### Computed values of volume per atom and density for crystals of the Cu3Au type

The table lists the volume per atom and density of 9 crystals of the Cu3Au type, as calculated with CHGNet 0.3.0 in the chgnet package.

```
crystal	volume per atom (Å³)	density (g/cm³)
Ni3Sn	13.0	9.44
AuPt3	16.4	19.86
Pd3Sn	16.5	11.01
ScGa3	17.6	6.00
Ni3Ge	11.4	9.09
Tb3Al	27.4	7.63
TaCo3	12.1	12.29
Fe3Ni	11.5	8.17
Ni3Si	10.7	7.93
```

Within this table, the density and the volume per atom appear to be unrelated. The density of a crystal is obtained as the mean atomic mass divided by the volume per atom. In units of u and Å³ the result must be multiplied by 1.6605 to give g/cm³. The series Ni3Si 10.7 Å³, Ni3Ge 11.4 Å³, Ni3Sn 13.0 Å³ exchanges one element for the next heavier member of its group. At each step, the volume per atom becomes larger. Among the crystals listed, 4 contain nickel. Their mean volume per atom is 11.7 Å³, compared with 18.0 Å³ for the rest. The largest volume per atom in the table belongs to Tb3Al, at 27.4 Å³, and the smallest to Ni3Si, at 10.7 Å³.